# Calculated transverse speed of sound, maximum zone-centre phonon frequency without LO shift, density and bulk modulus of crystals that contain boron

For each of 10 crystals that contain boron, the file records the transverse speed of sound, maximum zone-centre phonon frequency without LO shift, density and bulk modulus as calculated with PBEsol using the unnamed plane-wave code.

```
crystal,transverse speed of sound (km/s),"max. phonon at Γ, no LO shift (cm⁻¹)",density (g/cm³),bulk modulus (GPa)
HfB2 (P6/mmm),4.70,818.9,11.4,261.78
Ga3BSb3N (Cm),1.97,922.6,5.8,56.36
SrB2C2 (I4/mcm),5.03,1258.5,3.8,134.47
TlCu2BSe4 (I-4),2.04,517.5,6.6,72.49
Ta2BP (R-3m),3.31,640.1,12.1,221.63
ThTiB4 (Cmmm),4.82,850.6,8.0,211.11
Ga4BSb2As3 (R3m),2.72,537.7,5.5,68.57
GaCu2BS4 (I-42m),3.27,648.5,4.4,105.94
Mo5B6 (Cmmm),4.92,782.7,8.5,328.12
Pb3BPO3 (P6_3/mmc),1.70,1185.4,8.3,52.10
```

Mo5B6 has the highest bulk modulus of all entries, at 328.12 GPa. At the other end is Pb3BPO3, with 52.10 GPa. Sorting the table by transverse speed of sound shows that the bulk modulus is mostly higher where the transverse speed of sound is higher, though not in every case. One counter-example is SrB2C2, whose transverse speed of sound of 5.03 km/s is higher than the 4.70 km/s of HfB2. Even so, its bulk modulus is lower, at 134.47 GPa compared with 261.78 GPa. Ta2BP and GaCu2BS4 have nearly the same transverse speed of sound (3.31 km/s and 3.27 km/s) but clearly different values of bulk modulus (221.63 GPa and 105.94 GPa). Averaged over the 3 entries that contain gallium, the bulk modulus is 76.96 GPa, compared with 183.10 GPa for the rest.